### Surface energy and minimum direct gap of films that contain titanium

The values below are calculated with r2SCAN in VASP and cover the surface energy and minimum direct gap of 11 films that contain titanium.

```
crystal,crystal structure,film,surface energy (J/m²),minimum direct gap (eV)
ZrTiO4(100),Pmma,9.7 Å,0.95,3.1
Zr2HfTiO8(010),Cmmm,6.8 Å,0.77,4.0
TiGeO4(100),P-42_1m,6.8 Å,1.05,2.8
TiSiO4(100),C2/m,4.4 Å,1.29,2.0
TiWO5(100),Pmn2_1,3.8 Å,0.56,3.1
HfTiO4(100),I-4m2,7.8 Å,0.89,3.7
TiO2(001),C2/m,18.8 Å,0.63,3.2
TiSiC2(11-20),P3m1,8.1 Å,2.03,1.2
SrCaTi2O6(100),I-42m,8.1 Å,1.19,2.8
TiCoSb(110),half-Heusler,10.4 Å,1.92,0.3
Li2TiF6(001),P4_2/mnm,13.6 Å,0.32,5.2
```

A larger minimum direct gap largely goes together with a lower surface energy, though not for every pair of crystals. HfTiO4(100) departs from this trend: its minimum direct gap is larger than that of TiWO5(100) (3.7 eV against 3.1 eV), yet its surface energy is higher (0.89 J/m² against 0.56 J/m²). TiSiC2(11-20) has the highest surface energy in the table (2.03 J/m²), and Li2TiF6(001) has the lowest surface energy (0.32 J/m²).